We calculated the formation energy and maximum atomic spin moment of 11 crystals that contain cobalt with PBE, using VASP, and collected the results in the table below. The column for mean atomic mass followed from the composition alone and did not depend on the calculations.

| crystal | formation energy (eV/atom) | mean atomic mass (u) | max. spin moment of an atom (μB) |
|---|---|---|---|
| Sc2Co21B6 (Fm-3m) | -0.262 | 48 | 1.64 |
| AlFe2Co (P4/mmm) | -0.211 | 49 | 2.42 |
| Y2Fe3Co4C3 (P6/mmm) | -0.089 | 51 | 1.65 |
| Rb3CoSi4 (Pmmn) | 0.059 | 53 | 1.04 |
| Cd2Co12Si7 (P-6) | -0.314 | 54 | 0.72 |
| Fe3CoNi8 (P2/m) | -0.080 | 58 | 2.89 |
| SrYCo14Ni3 (R3m) | -0.019 | 62 | 1.72 |
| LaGa2Co2 (P4/nmm) | -0.373 | 79 | 0.01 |
| Zr4In5Co2 (P2/m) | -0.362 | 96 | 0.00 |
| Nb8Co2PdSb4 (I-42m) | -0.288 | 97 | 0.00 |
| Y4In16Fe2Co (P4/mmm) | -0.235 | 103 | 1.98 |

Despite a similar maximum atomic spin moment, 1.64 μB for Sc2Co21B6 and 1.65 μB for Y2Fe3Co4C3, their formation energy differed markedly, at -0.262 eV/atom and -0.089 eV/atom. The data showed a general tendency for the formation energy to be higher where the maximum atomic spin moment was larger.

The tendency did not hold for AlFe2Co compared with Rb3CoSi4: with a larger maximum atomic spin moment (2.42 μB against 1.04 μB), AlFe2Co had a lower formation energy, -0.211 eV/atom against 0.059 eV/atom. For the 4 crystals that contain iron, the mean maximum atomic spin moment came to 2.23 μB. For the remaining crystals it came to 0.73 μB.